**Comparing formation energy, lattice parameter b and lattice parameter a across crystals of space group Amm2 that contain tellurium**

For this part of the report we calculated the formation energy, lattice parameter b and lattice parameter a of 10 crystals of space group Amm2 that contain tellurium using PBE+D3(BJ) in the unnamed plane-wave code, and the results are collected in the table.

```
crystal,formation energy (eV/atom),b (Å),a (Å)
LaTbTe6,-1.04,4.3478,4.323
LaNdTe6,-1.07,4.3611,4.356
AlAgTe2,-0.09,3.8961,3.907
LaCeTe6,-1.05,4.3664,4.378
KAlTe2,-0.47,3.9074,3.886
AlCuTe2,-0.06,3.7312,3.751
BaZrTe6,-0.71,4.3226,4.309
NaAlTe2,-0.44,3.8446,3.882
SrHfTe6,-0.65,4.2703,4.325
LiAlTe2,-0.48,3.7903,3.851
```

When we compare the lattice parameter a with the lattice parameter b, we see that a larger lattice parameter a usually comes with a larger lattice parameter b. This does not hold for AlAgTe2 and KAlTe2, though: the lattice parameter a of AlAgTe2 is larger (3.907 Å compared with 3.886 Å), yet its lattice parameter b is smaller than that of KAlTe2 (3.8961 Å compared with 3.9074 Å). LaCeTe6 comes out with the largest lattice parameter b in the table, 4.3664 Å, while AlCuTe2 has the smallest, 3.7312 Å. The lattice parameter b rises steadily along LiAlTe2 3.7903 Å, NaAlTe2 3.8446 Å, KAlTe2 3.9074 Å, where one element moves down its group of the periodic table. The 5 crystals that contain aluminium have a mean lattice parameter b of 3.8339 Å, compared with 4.3336 Å for the others.